## Computed minimum direct gap and lattice parameter a for crystals of space group P2_13 that contain sulfur

Listed below are the minimum direct gap and lattice parameter a of 7 crystals of space group P2_13 that contain sulfur, as calculated with PBEsol in GPAW.

```
crystal,minimum direct gap (eV),a (Å)
SnSO,0.38,5.718
CoSbS,0.74,5.756
CoAsS,1.14,5.506
RhSbS,1.15,6.015
IrSbS,1.53,6.017
ZrSO,3.02,5.668
HfSO,3.46,5.653
```

Sorting the entries by minimum direct gap does not put them in any recognisable order of lattice parameter a. For the crystals that contain antimony, 3 in number, the mean lattice parameter a is 5.929 Å. The rest come to 5.636 Å.